The table below lists the change in volume per atom, gap between filled and empty levels, distance to the site's neighbours and substitution energy of 11 point defects in crystals that contain oxygen, as calculated with PBEsol in VASP 6.6.1.

```
crystal   crystal structure                      defect  change in volume (%)  gap between filled and empty levels (eV)  mean distance to neighbours (Å)  substitution energy (eV)
Na3SbO4               P-43n   P-doped, cell of 32 atoms                -3.197                                     2.172                            1.566                     -4.66
ZrHf3O8                Pmm2  Si-doped, cell of 24 atoms                -0.980                                     4.022                            1.690                      3.01
ZrSi3O8                  C2   N-doped, cell of 24 atoms                 2.233                                     0.580                            1.695                      5.22
SiGe3O8                  C2  Al-doped, cell of 24 atoms                 3.027                                     0.066                            1.748                     -0.89
Mg2Zn3O5                 Cm  Al-doped, cell of 30 atoms                 0.051                                     0.000                            1.802                     -2.68
YTaO4                  P2/c   W-doped, cell of 24 atoms                -0.093                                     0.165                            2.005                      3.60
Hf3TiO8               I-42m  Zr-doped, cell of 24 atoms                 0.417                                     3.369                            2.050                      0.30
BiFeO3                  R3c  Sn-doped, cell of 30 atoms                -0.801                                     0.000                            2.142                     -0.05
InGaZnO4                R3m  Hg-doped, cell of 28 atoms                 3.528                                     0.000                            2.152                      5.63
MnCO3                  R-3c  Cu-doped, cell of 40 atoms                -1.445                                     0.000                            2.161                      1.89
La2O3                 P-3m1  Sr-doped, cell of 30 atoms                 0.369                                     0.000                            2.604                      3.74
```

The table showed a tendency for the distance to the site's neighbours to be smaller in crystals where the gap between filled and empty levels was larger. Compared with Al-doped SiGe3O8, Zr-doped Hf3TiO8 had a larger gap between filled and empty levels, 3.369 eV against 0.066 eV, and yet a larger distance to the site's neighbours, 2.050 Å against 1.748 Å, contrary to the tendency.

The defects considered here were neutral. Their energies were calculated for atoms exchanged with the pure elements.